### Calculated minimum optical phonon frequency, formation energy and maximum zone-centre phonon frequency without LO shift for crystals of four elements

This table holds calculated minimum optical phonon frequency, formation energy and maximum zone-centre phonon frequency without LO shift for 13 crystals of four elements. The method is SevenNet-0, and the program is SevenNet.

| crystal | structure | min. optical phonon at Γ (cm⁻¹) | formation energy (eV/atom) | max. phonon at Γ, no LO shift (cm⁻¹) |
|---|---|---|---|---|
| AlInSbN | R3m | 29.95 | -0.0185 | 582.6 |
| YVCoAu | Amm2 | -71.63 | -0.0406 | 242.0 |
| NiCu2PbS4 | I-4 | 52.09 | -0.2473 | 287.5 |
| ScTaMnCo | P4mm | 105.18 | -0.2740 | 263.9 |
| Co3PtSiGe | Pm | 44.79 | -0.3456 | 369.5 |
| NiIrRuSi6 | I4mm | 52.59 | -0.4411 | 332.7 |
| MgZn6CdS8 | P-42m | 67.34 | -0.8535 | 334.9 |
| CsLiAu2Cl6 | I-4m2 | -187.96 | -0.9196 | 331.7 |
| SiGe2SnO8 | Cmmm | 154.05 | -1.8501 | 808.6 |
| TaInSi2O8 | I-4m2 | 123.32 | -2.4907 | 979.4 |
| Ba2NbInO6 | Amm2 | 71.95 | -2.5530 | 708.8 |
| Li2TaNbO6 | C2 | 26.66 | -2.5710 | 732.2 |
| LaZrNO2 | Pmma | -226.88 | -2.6244 | 847.3 |

The formation energy ranges from -2.6244 eV/atom for LaZrNO2 up to -0.0185 eV/atom for AlInSbN. Crystals with a higher formation energy mostly have a lower maximum zone-centre phonon frequency without LO shift. CsLiAu2Cl6 and AlInSbN are one counterexample. The formation energy of AlInSbN (-0.0185 eV/atom) is higher than that of CsLiAu2Cl6 (-0.9196 eV/atom), but the maximum zone-centre phonon frequency without LO shift of AlInSbN (582.6 cm⁻¹) is higher than that of CsLiAu2Cl6 (331.7 cm⁻¹). Mean formation energy: -2.4178 eV/atom for the 5 crystals that contain oxygen, -0.3925 eV/atom for all others.

In the table, imaginary phonon frequencies are listed as negative numbers. So any row with a negative value describes a structure that is not stable in this form.